For 11 films with (110) faces we have calculated the mean nearest-neighbour distance and work function with LDA, using Quantum ESPRESSO 7.5, and the results are collected in the following table.

```
crystal        crystal structure                    film  mean nearest-neighbour distance (Å)  work function (eV)
NaTl3Pb2(110)                  –  8 Å, Pb at the surface                                3.226                 4.1
TaW3(110)                  Fm-3m                   9.0 Å                                2.670                 5.0
Mo(110)                      bcc                  15.4 Å                                2.646                 4.9
AlRu(110)              CsCl type                   8.4 Å                                2.544                 5.0
WAs(110)                  I4_1md                   5.9 Å                                2.501                 4.7
MnCrGe2(110)             Heusler                   6.2 Å                                2.478                 4.8
Cu(110)                      fcc                   8.7 Å                                2.431                 4.7
MnCoNi2(110)                Pmmm                   5.9 Å                                2.382                 5.3
VAlFeCo(110)               F-43m                   7.9 Å                                2.317                 4.9
HfC(110)               rock salt                  14.5 Å                                2.238                 3.9
NiO(110)                       –  9 Å, Ni at the surface                                1.951                 5.2
```

In this table, the mean nearest-neighbour distance and the work function show no clear relation to each other.